We ran MACE-MPA-0 calculations in MACE 0.3.16 for 10 silicon vacancies and report their defect formation energy and maximum shift of a host atom in the following table.

```
crystal   crystal structure                                                     defect  defect formation energy (eV)  max. shift of a host atom (Å)
Ca3LaSi8              P-4m2                 Si vacancy (site 1 of 4), cell of 23 atoms                          0.29                           0.14
Si3C                   R-3m                 Si vacancy (next to 1 C), cell of 31 atoms                         −0.25                           0.41
SrAuSi3                I4mm                 Si vacancy (5-fold site), cell of 24 atoms                          1.24                           0.25
Si3N4                  P31c                 Si vacancy (site 1 of 2), cell of 27 atoms                          9.71                           1.05
V3Si                  Pm-3n                               Si vacancy, cell of 31 atoms                          4.40                           0.03
SiC                  P6_3mc                 Si vacancy (site 1 of 2), cell of 31 atoms                          5.65                           0.19
Si2Ge                    Cm                 Si vacancy (site 2 of 8), cell of 23 atoms                          2.72                           0.80
W2MoSi6                Fmmm  Si vacancy (next to 3 Mo, 5 Si and 2 W), cell of 26 atoms                          2.02                           0.09
Si                     Cmcm                 Si vacancy (site 1 of 3), cell of 59 atoms                          2.44                           0.36
SiGe                     Cm                 Si vacancy (site 3 of 5), cell of 29 atoms                          2.12                           0.49
```

At the top of the range in defect formation energy sits the Si vacancy in Si3N4 with 9.71 eV, and at the bottom the Si vacancy in Si3C with −0.25 eV. In this table, the defect formation energy and the maximum shift of a host atom show no clear relation. All defects here are neutral. Their energies refer to atoms exchanged with the pure elements.